### Computed change in volume per atom, density of states near the Fermi level and distance to the site's neighbours for point defects in crystals that contain hafnium

We worked through 9 point defects in crystals that contain hafnium in Quantum ESPRESSO, computing the change in volume per atom, density of states near the Fermi level and distance to the site's neighbours of each with PBEsol, and the results went into the table below.

| crystal | crystal structure | defect | change in volume (%) | DOS within 0.4 eV of the Fermi level (states/eV per atom) | mean distance to neighbours (Å) |
|---|---|---|---|---|---|
| HfTiN2 | P4/mmm | 25% P | 13.690 | 0.5 | 2.3382 |
| HfVO4 | Cmmm | Ti-doped, cell of 24 atoms | -2.314 | 0.4 | 1.9590 |
| HfReSi | P-62m | 16.7% Ga | 0.723 | 0.4 | 2.6965 |
| Hf8C5 | R-3m | 3.12% Zr | 0.153 | 0.4 | 2.2742 |
| Hf2Ti3CN4 | I4mm | 25% Zr | 0.378 | 0.4 | 2.2205 |
| Zr4HfN5 | R-3m | 20% B | 4.002 | 0.3 | 2.3340 |
| Zr4HfCN4 | R3m | 25% P | 9.456 | 0.3 | 2.6141 |
| Hf2CN | R-3m | 12.5% Ti | -2.000 | 0.2 | 2.2387 |
| Hf5C2N3 | R-3m | P-doped, cell of 30 atoms | 3.307 | 0.2 | 2.4529 |

- The largest distance to the site's neighbours in the table belonged to HfReSi with 16.7% Ga (2.6965 Å), and the smallest distance to the site's neighbours belonged to Ti-doped HfVO4 (1.9590 Å).
- As a tendency rather than a strict rule, the crystals with the larger changes in volume per atom also had the larger distances to the site's neighbours.
- Take HfTiN2 with 25% P and HfReSi with 16.7% Ga. HfTiN2 with 25% P had a larger change in volume per atom (13.690 % vs. 0.723 %) but a smaller distance to the site's neighbours (2.3382 Å vs. 2.6965 Å), which went against the trend.